We start from a table of 8 films with (110) faces. For each one it gives the ionisation energy, band gap and electron affinity, as calculated with PBEsol in GPAW 26.7.0. The crystal structures used here had been relaxed beforehand with r2SCAN.

```
crystal,crystal structure,film,ionisation energy (eV),band gap (eV),electron affinity (eV)
LiCl(110),rock salt,3.6 Å,6.69,5.678,1.010
AlN(110),zinc blende,9.3 Å,5.68,2.655,3.026
BeSiAs2(110),I-42d,7.5 Å,5.17,0.558,4.616
ZnTe(110),zinc blende,17.5 Å,5.17,1.528,3.643
CaC2(110),I4/mmm,16.2 Å,4.98,1.348,3.630
BiAsSe(110),Pnma,3.5 Å,4.77,0.413,4.361
InSb(110),zinc blende,9.2 Å,4.49,0.783,3.705
Pb2SeS(110),P4/mmm,12.0 Å,4.45,1.181,3.268
```

Looking down the band gap column, the largest value belongs to LiCl(110) (5.678 eV) and the smallest to BiAsSe(110) (0.413 eV). If we order the crystals by band gap, the electron affinity mostly falls along the list. Check ZnTe(110) and Pb2SeS(110) for yourself. ZnTe(110) has the larger band gap (1.528 eV, against 1.181 eV for Pb2SeS(110)), yet its electron affinity (3.643 eV) is larger than that of Pb2SeS(110) (3.268 eV).